This table holds calculated distance to the site's neighbours and change in volume per atom for 16 point defects in crystals that contain bismuth, obtained with PET-OMAD-S in UPET 0.3.1.

| crystal | crystal structure | defect | mean distance to neighbours (Å) | change in volume (%) |
|---|---|---|---|---|
| LiBi | P4/mmm | 6.25% Zn | 3.19 | 0.050 |
| Sr2ZnBiP | P2_1/m | Sn-doped, cell of 30 atoms | 2.62 | −0.700 |
| GaBi | zinc blende | S-doped, cell of 32 atoms | 2.52 | −1.857 |
| Li4Ag2PbBi | R3m | In-doped, cell of 32 atoms | 2.93 | 2.255 |
| Al2Ga2BiAs3 | Pm | S-doped, cell of 32 atoms | 2.52 | −0.154 |
| Li2ZrRh4Bi | R-3m | 6.25% Ag | 2.91 | 1.276 |
| BiSb3Te5Se | P1 | Br-doped, cell of 30 atoms | 3.21 | 0.550 |
| LaScAlBiO6 | R3 | Zn-doped, cell of 40 atoms | 2.09 | 2.132 |
| InBi | P4/nmm | 12.5% Sn, +0.5% biaxial strain in the (001) plane | 3.17 | −1.340 |
| InAu2Bi | P-6m2 | 25% Ag | 2.88 | −1.369 |
| CdSnBiP | R3m | In-doped, cell of 28 atoms | 2.49 | −0.529 |
| Bi3As5 | R3m | 5% Ge | 2.80 | −0.011 |
| Ca3Ag3BiP2 | P-6 | Se-doped, cell of 27 atoms | 3.01 | 1.730 |
| KBi2 | cubic Laves | Sb-doped, cell of 24 atoms | 3.30 | −0.706 |
| Cu2AuBi3 | P-3m1 | 25% Li | 2.86 | 0.861 |
| Al2BiP | R-3m | 5.56% Hf, −1.2% biaxial strain in the (0001) plane | 2.56 | 0.375 |

Across the table, the distance to the site's neighbours gave no clear indication of the change in volume per atom. The change in volume per atom ranged from −1.857 % for S-doped GaBi to 2.255 % for In-doped Li4Ag2PbBi.